Calculated values of formation energy, shear modulus and bulk modulus for crystals of three elements

Calculations with r2SCAN in VASP gave the formation energy, shear modulus and bulk modulus of 9 crystals of three elements, which are listed in the table.

```
crystal,structure,formation energy (eV/atom),shear modulus (GPa),bulk modulus (GPa)
ZrHf3O8,I-42m,-3.853,67,201.7
CaCd2P2,P-3m1,-0.706,37,61.4
ThLaAg4,P6/mmm,-0.216,24,69.6
In3SbP2,P3m1,-0.272,28,56.3
MgCd3O4,Pm-3m,-1.601,62,151.8
Co3IrSi4,R3,-0.506,109,249.9
ScInN2,R-3m,-1.056,116,199.1
In2AsP,R3m,-0.376,32,63.1
Rh3Pb2Te2,R-3m,-0.242,40,79.3
```

In general, the shear modulus was lower where the formation energy was higher. An exception appeared between Co3IrSi4 and MgCd3O4. The formation energy was -0.506 eV/atom for Co3IrSi4 and -1.601 eV/atom for MgCd3O4, but the shear modulus was 109 GPa and 62 GPa, so the shear modulus of Co3IrSi4 was higher. The comparison of ScInN2 with ZrHf3O8 also went against the tendency: with the higher formation energy of the two (-1.056 eV/atom against -3.853 eV/atom), ScInN2 still had the higher shear modulus (116 GPa against 67 GPa).